The net spin moment per atom and degree of spin polarisation near the Fermi level in the following table were computed in FLEUR with LDA (VWN), for 10 crystals of space group Pmmm. Before these calculations, the structures had been relaxed with PBE. I added the mean atomic mass for comparison. It comes from the formula, not from the calculations.

```
crystal	net moment per atom (μB)	degree of spin polarisation (%)	mean atomic mass (u)
FeCoNiPt	1.4	50	92
CoPdPtRu	0.6	12	115
CoNiPdPt	0.9	69	105
CoNi2Cu3	0.4	55	61
GdZn3	1.9	17	88
MnCoPdPt	1.4	28	104
CoAgPdPt	0.6	74	117
FeNiPtRe	0.5	5	124
MnFeNi2	1.8	27	57
MnFeNiPt	1.7	22	91
```

Comparing the net spin moment per atom with the degree of spin polarisation near the Fermi level, there is no clear relation between them for this set of crystals. CoAgPdPt has the highest degree of spin polarisation near the Fermi level in the table, 74 %, and FeNiPtRe the lowest, 5 %.